Below are calculated values of the formation energy, mean nearest-neighbour distance and band gap for 9 crystals of space group I-4m2 that contain lead. The method is r2SCAN, and the program is the unnamed code. Unlike the other columns, the mean atomic mass comes from the formula alone.

| crystal | formation energy (eV/atom) | mean nearest-neighbour distance (Å) | band gap (eV) | mean atomic mass (u) |
|---|---|---|---|---|
| SnPb | 0.12 | 3.145 | 0.0 | 163 |
| GePb | 0.34 | 2.936 | 0.0 | 140 |
| ScPbSe2I | -1.14 | 2.793 | 1.3 | 107 |
| ZnPb2Se2S | -0.51 | 2.670 | 0.8 | 112 |
| Cd2PbSe2S | -0.64 | 2.664 | 1.4 | 104 |
| Ge2SnPb2C | 0.66 | 2.520 | 0.0 | 115 |
| Si3Ge5Pb2 | 0.18 | 2.489 | 0.0 | 86 |
| SrCu4PbO4 | -1.12 | 1.958 | 1.6 | 61 |
| Si4PbC5 | 0.11 | 1.933 | 1.2 | 38 |

The mean band gap is 0.0 eV for the 3 crystals that contain germanium. It is 1.1 eV for the remaining crystals. Crystals with a higher formation energy mostly have a smaller band gap. There are exceptions. Cd2PbSe2S does not fit the pattern when set beside ScPbSe2I. Its formation energy is higher (-0.64 eV/atom against -1.14 eV/atom). Its band gap is larger (1.4 eV against 1.3 eV).